The table below lists the minimum direct gaps of 10 crystals of space group Imm2, calculated with PBE in SIESTA 5.4.2. The mean atomic mass needed no calculation beyond the formula.

```json
[
  {"crystal": "NaNO2", "mean atomic mass (u)": 17.25, "minimum direct gap (eV)": 2.6},
  {"crystal": "B5P3N2", "mean atomic mass (u)": 17.50, "minimum direct gap (eV)": 0.8},
  {"crystal": "Mg2BeO3", "mean atomic mass (u)": 17.60, "minimum direct gap (eV)": 3.9},
  {"crystal": "Al3B2P5", "mean atomic mass (u)": 25.74, "minimum direct gap (eV)": 0.6},
  {"crystal": "SrTiAl2O6", "mean atomic mass (u)": 28.54, "minimum direct gap (eV)": 2.1},
  {"crystal": "ZrHfTi2O8", "mean atomic mass (u)": 41.12, "minimum direct gap (eV)": 2.4},
  {"crystal": "Ga5AsP4", "mean atomic mass (u)": 54.74, "minimum direct gap (eV)": 1.2},
  {"crystal": "AlGa2As2P", "mean atomic mass (u)": 57.87, "minimum direct gap (eV)": 1.1},
  {"crystal": "Na2Bi2SO3", "mean atomic mass (u)": 68.00, "minimum direct gap (eV)": 1.6},
  {"crystal": "ScInTeS2", "mean atomic mass (u)": 70.30, "minimum direct gap (eV)": 1.6}
]
```

No clear trend linked the mean atomic mass to the minimum direct gap in this set of crystals. The mean atomic mass hardly separated B5P3N2 (17.50 u) from Mg2BeO3 (17.60 u). The minimum direct gap did: 0.8 eV for B5P3N2, 3.9 eV for Mg2BeO3.